Below are the density of states near the Fermi level and work function of 8 films with (110) faces. All values come from calculations with PW91 in GPAW. Structures used here come from an earlier relaxation with LDA.

| crystal | crystal structure | film | DOS within 0.2 eV of the Fermi level (states/eV per atom) | work function (eV) |
|---|---|---|---|---|
| WMoSi4(110) | P4/mmm | 9.0 Å | 0.42 | 4.29 |
| ZrAlRu2(110) | – | 8 Å, Zr at the surface | 0.73 | 4.36 |
| InCoCuAu(110) | F-43m | 4.3 Å | 1.13 | 4.46 |
| AlRu(110) | – | 8 Å, Al at the surface | 0.86 | 4.72 |
| AlGaRu2(110) | – | 8 Å, Ga at the surface | 0.92 | 4.69 |
| TiAlRu2(110) | – | 8 Å, Ti at the surface | 0.80 | 4.78 |
| InIrBi(110) | half-Heusler | 11.4 Å | 0.54 | 4.36 |
| TaC(110) | zinc blende | 8.4 Å | 0.33 | 4.15 |

The work function ranges from 4.15 eV for TaC(110) to 4.78 eV for TiAlRu2(110). In general, a higher density of states near the Fermi level goes with a larger work function in this table. The tendency does not hold for InCoCuAu(110) and TiAlRu2(110). Of the two, InCoCuAu(110) has the higher density of states near the Fermi level (1.13 states/eV per atom against 0.80 states/eV per atom), while its work function is smaller: 4.46 eV against 4.78 eV. Averaged over the 4 crystals that contain ruthenium, the work function comes to 4.64 eV. For the others the mean is 4.32 eV.